Using UPET with PET-OMat-S, the outward shift of the neighbours and defect formation energy were calculated for 12 point defects in crystals that contain selenium, and the results are collected below.

| crystal | crystal structure | defect | mean outward shift of neighbours (Å) | defect formation energy (eV) |
|---|---|---|---|---|
| ZrHfTaSe6 | – | Se vacancy (next to 1 Hf and 2 Zr), sheet, cell of 26 atoms | 0.35 | 2.509 |
| Ga2SeS | – | Se-on-S antisite, sheet, cell of 36 atoms | 0.03 | 0.072 |
| Zn2SeS | P-4m2 | Zn-on-S antisite, cell of 32 atoms | 0.15 | 4.165 |
| Zn3Cd2SeS4 | R3m | Cd vacancy (site 2 of 2), cell of 29 atoms | -0.18 | 3.397 |
| Cd4Te2SeS | P3m1 | Se vacancy, cell of 31 atoms | -0.06 | 2.594 |
| ReSeS | F-43m | S-on-Se antisite, cell of 24 atoms | -0.03 | 0.005 |
| Sb6Te8Se | Cm | Te vacancy (site 2 of 8), cell of 29 atoms | -0.13 | 1.553 |
| Cd2SeS | P3m1 | Cd vacancy (next to 1 S and 3 Se), cell of 31 atoms | -0.10 | 3.129 |
| Li4PbSe2I2 | P4/mmm | Pb-on-I antisite (4-fold site), cell of 36 atoms | -0.12 | 2.483 |
| Mg2Zn3Te4Se | R3m | Te vacancy (site 4 of 4), cell of 29 atoms | -0.27 | 3.062 |
| GaMo4Se8 | F-43m | Mo-on-Se antisite (4-fold site), cell of 26 atoms | -0.10 | 3.962 |
| AlInHgSe2S2 | C2 | In vacancy, cell of 34 atoms | -0.39 | 3.221 |

In terms of defect formation energy, the Zn-on-S antisite in Zn2SeS (4.165 eV) and the S-on-Se antisite in ReSeS (0.005 eV) mark the two ends of the range. Comparing defect formation energy with outward shift of the neighbours across the table reveals no clear trend. The 3 crystals that contain zinc have a mean defect formation energy of 3.541 eV, compared with 2.170 eV for the rest. The defects considered are neutral. Their energies are given for exchange of atoms with the pure elements.